The table below lists the mean nearest-neighbour distance, transverse speed of sound, estimated Vickers hardness and lattice parameter b of 6 crystals of space group Fmm2, all calculated with PBE in the unnamed plane-wave code.

| crystal | mean nearest-neighbour distance (Å) | transverse speed of sound (km/s) | estimated Vickers hardness (GPa) | b (Å) |
|---|---|---|---|---|
| Al2Ga2AsP3 | 2.3946 | 3.7 | 7.04 | 7.87 |
| Al2Ga2As3P | 2.4280 | 3.2 | 6.39 | 8.03 |
| Ga3InAs2P2 | 2.4444 | 2.9 | 6.04 | 8.12 |
| GaIn3As2P2 | 2.5033 | 2.5 | 4.68 | 8.44 |
| Ga3InSb2As2 | 2.5856 | 2.4 | 4.45 | 8.63 |
| GaIn3Sb2As2 | 2.6410 | 2.1 | 3.59 | 8.94 |

Ordering the entries by estimated Vickers hardness reproduces their order by transverse speed of sound exactly. At one end of the range lies Al2Ga2AsP3, with a transverse speed of sound of 3.7 km/s. At the other lies GaIn3Sb2As2, with 2.1 km/s.